## Computed minimum direct gap, volume per atom and density across crystals of three elements

This table summarizes minimum direct gap, volume per atom and density of 10 crystals of three elements, as computed at the GFN1-xTB level with tblite. The mean atomic mass is not a calculated result but follows from the formula.

```
crystal,mean atomic mass (u),minimum direct gap (eV),volume per atom (Å³),density (g/cm³)
B7P3N4 (R3m),16,1.047,8.439,3.157
TiSi7C8 (P3m1),21,0.750,11.289,3.131
TiSi5N8 (I-4),21,1.368,10.400,3.425
Si4GeC5 (Imm2),25,2.151,11.460,3.550
GaB5P6 (Cm),26,0.586,13.639,3.141
Si2GeC3 (P6_3mc),27,3.352,11.609,3.929
ZrSi2N4 (I-42d),29,1.457,11.330,4.259
Si3SnC4 (Pmm2),31,1.901,11.694,4.456
W2SeS3 (Pmc2_1),90,1.909,17.432,8.618
W2Se3S (P2/m),106,1.601,18.355,9.600
```

A larger volume per atom mostly goes with a higher mean atomic mass, though not in every case. This does not hold for GaB5P6 and ZrSi2N4: GaB5P6 has the larger volume per atom (13.639 Å³ against 11.330 Å³), but its mean atomic mass is lower (26 u against 29 u).